The calculations used PBE as implemented in Quantum ESPRESSO. They were carried out for 10 indium-doped crystals that contain oxygen. The table gives the resulting maximum atomic spin moment and substitution energy.

| crystal | crystal structure | defect | max. spin moment of an atom (μB) | substitution energy (eV) |
|---|---|---|---|---|
| NiO | rock salt | In-doped, cell of 32 atoms | 1.5 | -1.3 |
| GaFeO3 | R32 | In-doped, cell of 40 atoms | 3.8 | 1.0 |
| CaTi2PbO6 | P4mm | In-doped, cell of 40 atoms | 0.2 | 1.1 |
| ZrMnO3 | R3c | In-doped, cell of 40 atoms | 4.0 | 1.8 |
| TiSnO4 | I-4m2 | In-doped, cell of 30 atoms | 0.1 | 1.9 |
| ZnSnO3 | R-3 | In-doped, cell of 40 atoms | 0.1 | 2.0 |
| Mg2GeSnO6 | R3 | In-doped, cell of 40 atoms | 0.1 | 2.1 |
| ZnGeO3 | R-3 | In-doped, cell of 40 atoms | 0.1 | 2.6 |
| HfGeO4 | I4_1/a | In-doped, cell of 24 atoms | 0.1 | 2.7 |
| Hf2SiGeO8 | I-4 | In-doped, cell of 24 atoms | 0.1 | 8.0 |

The substitution energy and the maximum atomic spin moment tend to move in opposite directions. This holds for most entries. In-doped ZrMnO3 and In-doped NiO go against this tendency. In-doped ZrMnO3 has the higher substitution energy, 1.8 eV against -1.3 eV. Yet its maximum atomic spin moment is larger, 4.0 μB against 1.5 μB. Taken together, the 4 crystals that contain germanium average 3.9 eV in substitution energy. The remaining crystals average 1.1 eV.